# Data brief: mean nearest-neighbour distance and net spin moment per atom of crystals of three elements

Below are 8 crystals of three elements with their mean nearest-neighbour distance and net spin moment per atom. All values were calculated with HSEsol using the unnamed plane-wave code.

| crystal | mean nearest-neighbour distance (Å) | net moment per atom (μB) |
|---|---|---|
| Fe2PtSn (F-43m) | 2.6766 | 1.5 |
| Fe2PdPt5 (I4/mmm) | 2.7220 | 1.3 |
| Fe2CoPt5 (I4/mmm) | 2.6969 | 1.5 |
| Zn2Ni5Cu (I4/mmm) | 2.4764 | 0.3 |
| TiVO4 (P2_12_12_1) | 1.8104 | 0.2 |
| Cr2AlN (P6_3/mmc) | 2.1699 | 1.3 |
| Fe2NiPt5 (I4/mmm) | 2.6885 | 1.4 |
| MnFe2Pt5 (I4/mmm) | 2.7254 | 1.6 |

The largest mean nearest-neighbour distance belongs to MnFe2Pt5 and the smallest mean nearest-neighbour distance to TiVO4. The mean nearest-neighbour distance and the net spin moment per atom broadly move together: crystals with a larger mean nearest-neighbour distance generally have a larger net spin moment per atom. Fe2PdPt5 and Fe2PtSn run against this: Fe2PdPt5 has the larger mean nearest-neighbour distance (2.7220 Å against 2.6766 Å), yet its net spin moment per atom is smaller, 1.3 μB against 1.5 μB.